Computed band gap and ionisation energy for films that contain zinc

For 9 films that contain zinc, the band gap and ionisation energy were calculated with HSEsol using VASP and are given below. Structural relaxation was done separately, with PBEsol, before these calculations.

| crystal | crystal structure | film | band gap (eV) | ionisation energy (eV) |
|---|---|---|---|---|
| NaZnP(100) | P4/nmm | 10.0 Å | 1.3 | 4.242 |
| ZnSnSb2(110) | I-42d | 4.4 Å | 1.0 | 5.221 |
| BaZnSO(100) | Cmcm | 5.9 Å | 3.2 | 5.403 |
| MgZn2O3(110) | – | 9 Å, Mg at the surface | 2.3 | 5.440 |
| MgZnTe2(11-20) | R3m | 4.4 Å | 3.4 | 6.244 |
| ZnO(001) | rock salt | 4.3 Å | 2.4 | 6.250 |
| ZnSe(10-10) | wurtzite | 10.3 Å | 2.8 | 6.324 |
| ZnHgS2(11-20) | P3m1 | 5.9 Å | 2.8 | 6.648 |
| MgZn2S3(11-20) | R3m | 5.8 Å | 4.0 | 6.934 |

The band gap and the ionisation energy tend to rise together: a larger band gap usually comes with a higher ionisation energy. BaZnSO(100) does not follow this tendency: its band gap is larger than that of ZnO(001) (3.2 eV compared with 2.4 eV), yet its ionisation energy is lower (5.403 eV compared with 6.250 eV). MgZn2S3(11-20) shows the highest ionisation energy in the table, 6.934 eV, while NaZnP(100) shows the lowest, 4.242 eV.